The table lists the formation energy and volume per atom of 9 crystals that contain gallium, calculated with PBE in GPAW. The mean atomic mass is not a calculated result. It follows directly from the chemical formula.

```
crystal,formation energy (eV/atom),mean atomic mass (u),volume per atom (Å³)
GaAlN2 (P3m1),-0.8612,31,11.436
YGaN2 (P3m1),-0.8009,47,15.212
Li2GaSb (Heusler),-0.4072,51,19.240
LiGa2Ag (Heusler),-0.1789,64,16.716
Ga2CoRu (P4/mmm),-0.2728,75,13.035
GaCuTeSe (P4/mmm),-0.1588,85,20.959
Ga3Sb2As (I-4m2),-0.2065,88,27.910
Ga3InSb4 (Amm2),-0.1483,101,31.465
GaTl3Au2 (Fmm2),-0.0255,179,24.983
```

As a rule, a larger volume per atom goes with a higher mean atomic mass, though not in every case. The tendency does not hold for Li2GaSb and Ga2CoRu. The volume per atom of Li2GaSb, 19.240 Å³, is larger than that of Ga2CoRu, 13.035 Å³, but its mean atomic mass, 51 u, is lower than the 75 u of Ga2CoRu. The volume per atom ranges from 11.436 Å³ for GaAlN2 to 31.465 Å³ for Ga3InSb4.